## Computed electron affinity and band gap for films with (10-10) faces

Below are the electron affinity and band gap of 12 films with (10-10) faces. All values were calculated with LDA in VASP. Structural relaxation had been done separately, with PBE.

```
crystal         crystal structure              film  electron affinity (eV)  band gap (eV)
InSb(10-10)              wurtzite            16.2 Å                     4.5          0.214
InAs(10-10)              wurtzite            15.1 Å                     4.8          0.250
BP(10-10)                wurtzite            13.9 Å                     4.7          0.448
AlIn5N6(10-10)               P31m            15.8 Å                     5.2          0.453
SiGe3(10-10)               P6_3mc  13.9 Å, H-capped                     3.9          0.526
GaAs(10-10)              wurtzite            10.6 Å                     4.4          0.734
AgHF2(10-10)                 R-3m             8.9 Å                     6.0          0.756
ScInS3(10-10)            P6_3/mmc            14.4 Å                     5.0          0.774
ZnO(10-10)               wurtzite             5.7 Å                     5.0          1.287
GaN(10-10)               wurtzite            11.2 Å                     4.6          1.419
MgZnSe2(10-10)             P6_3mc             7.2 Å                     4.4          1.717
AlN(10-10)               wurtzite             5.4 Å                     3.5          2.505
```

Of all entries, the electron affinity was largest for AgHF2(10-10) (6.0 eV) and smallest for AlN(10-10) (3.5 eV). The values showed no evident connection between band gap and electron affinity.